# Computed electron affinity, ionisation energy and band gap for films that contain tellurium

I ran optB88-vdW calculations in VASP 6.6.1 for 6 films that contain tellurium, and the table below gives the electron affinity, ionisation energy and band gap that came out of them. The geometries come from an earlier relaxation with PBEsol, not from these calculations.

```
crystal,crystal structure,film,electron affinity (eV),ionisation energy (eV),band gap (eV)
Sn2TeS(010),Cm,8.5 Å,4.05,4.8,0.7
Os3Te2Se4(001),–,"9 Å, Te at the surface",4.55,4.8,0.2
GeSnTeSe(010),R3m,4.2 Å,4.09,4.9,0.8
Ge5Te2Se2S(010),Cm,8.0 Å,4.28,5.0,0.7
LaSbTe(101),P4/nmm,7.9 Å,4.90,5.2,0.3
Cs2TeCl6(111),Fm-3m,18.1 Å,3.61,6.3,2.7
```

No crystal in the table has a band gap above that of Cs2TeCl6(111), which is 2.7 eV, or below that of Os3Te2Se4(001), which is 0.2 eV. The electron affinity and the band gap broadly run against each other here, so that a larger electron affinity usually comes with a smaller band gap. An example that does not follow the pattern is GeSnTeSe(010), whose electron affinity of 4.09 eV exceeds the 4.05 eV of Sn2TeS(010), while the band gap of GeSnTeSe(010) (0.8 eV) is larger than that of Sn2TeS(010) (0.7 eV).